Calculated mean nearest-neighbour distance and band gap for 7 crystals that contain potassium. Method PBE, program CP2K.

```
crystal     structure  mean nearest-neighbour distance (Å)  band gap (eV)
KH2N           P2_1/m                                 1.47           2.07
K2Sn2O3          R-3m                                 2.37           1.26
KLiF2           I-42d                                 2.09           6.24
K2TiF6          P-3m1                                 2.11           4.77
K2LaLuTe4        C2/m                                 3.22           1.36
K4NbVAg2S8       F222                                 2.56           1.41
KScHf2O6        I-42m                                 2.15           3.09
```

The largest band gap belongs to KLiF2 (6.24 eV) and the smallest to K2Sn2O3 (1.26 eV). Where the mean nearest-neighbour distance is larger, the band gap is mostly smaller. Exception: K2TiF6 has the larger mean nearest-neighbour distance (2.11 Å vs 1.47 Å for KH2N), but its band gap is larger (4.77 eV vs 2.07 eV).